Crystals of space group R3: band gap, volume per atom and effective electron mass

Calculated with PBE in CP2K 2026.2, the band gap, volume per atom and effective electron mass of 8 crystals of space group R3 are set out below.

```json
[
  {"crystal": "TaNbCu2O6", "band gap (eV)": 0.6, "volume per atom (Å³)": 11.308, "electron mass (mₑ)": 0.7},
  {"crystal": "Sn3PO4F3", "band gap (eV)": 3.9, "volume per atom (Å³)": 19.114, "electron mass (mₑ)": 0.9},
  {"crystal": "K6NbAsSe8", "band gap (eV)": 1.2, "volume per atom (Å³)": 33.472, "electron mass (mₑ)": 0.6},
  {"crystal": "Sc2AlN3", "band gap (eV)": 1.7, "volume per atom (Å³)": 12.581, "electron mass (mₑ)": 0.7},
  {"crystal": "MgZnSi2O6", "band gap (eV)": 4.2, "volume per atom (Å³)": 9.322, "electron mass (mₑ)": 0.4},
  {"crystal": "Mg2HfSiO6", "band gap (eV)": 4.8, "volume per atom (Å³)": 10.317, "electron mass (mₑ)": 0.5},
  {"crystal": "HfZn2SiO6", "band gap (eV)": 3.3, "volume per atom (Å³)": 10.495, "electron mass (mₑ)": 0.4},
  {"crystal": "MgGeSn2O6", "band gap (eV)": 1.8, "volume per atom (Å³)": 12.894, "electron mass (mₑ)": 0.8}
]
```

On the whole, a larger volume per atom goes with a larger effective electron mass. K6NbAsSe8 is an exception: its volume per atom is larger than that of MgGeSn2O6 (33.472 Å³ against 12.894 Å³), yet its effective electron mass is smaller (0.6 mₑ against 0.8 mₑ). Averaged over the 3 crystals that contain silicon, the volume per atom is 10.045 Å³. For the others the mean is 17.874 Å³. The largest volume per atom in the table belongs to K6NbAsSe8, at 33.472 Å³, and the smallest to MgZnSi2O6, at 9.322 Å³. Band gaps calculated with PBE are usually smaller than measured ones.